Debye temperature, formation energy, longitudinal speed of sound and elastic constant C13 for a set of crystals that contain tellurium

Each row is one of 9 crystals that contain tellurium. The columns give the Debye temperature, formation energy, longitudinal speed of sound and elastic constant C13. These are calculated values, obtained with PBE in VASP 6.6.1.

```
crystal             elastic Debye temperature (K)  formation energy (eV/atom)  longitudinal speed of sound (km/s)  C13 (GPa)
Zn4CdTeS4 (R3m)                               276                     −0.6471                               4.503      35.03
Zn5TeSe2S2 (I-4m2)                            279                     −0.6684                               4.442      46.79
Zn2TeSe (P3m1)                                235                     −0.5540                               3.874      26.04
BaZn2TeC (P3m1)                               204                     −0.0364                               3.517      31.44
Cd5Te2SeS2 (I-4m2)                            181                     −0.5357                               3.497      37.54
BaCd2TeC (P3m1)                               207                      0.0312                               3.432      30.17
Zn2HgTe2S (P3m1)                              185                     −0.3643                               3.325      28.39
ZnCd2Te2S (P3m1)                              157                     −0.4244                               3.240      28.31
Tl2Te5 (I4/m)                                  91                     −0.0325                               1.647       5.53
```

The table shows a trend. Where the formation energy is higher, the longitudinal speed of sound is mostly lower. One exception is BaZn2TeC. It has a higher formation energy than ZnCd2Te2S (−0.0364 eV/atom against −0.4244 eV/atom), but its longitudinal speed of sound is higher (3.517 km/s against 3.240 km/s). BaCd2TeC has the highest formation energy in the table, 0.0312 eV/atom. Zn5TeSe2S2 has the lowest formation energy, −0.6684 eV/atom.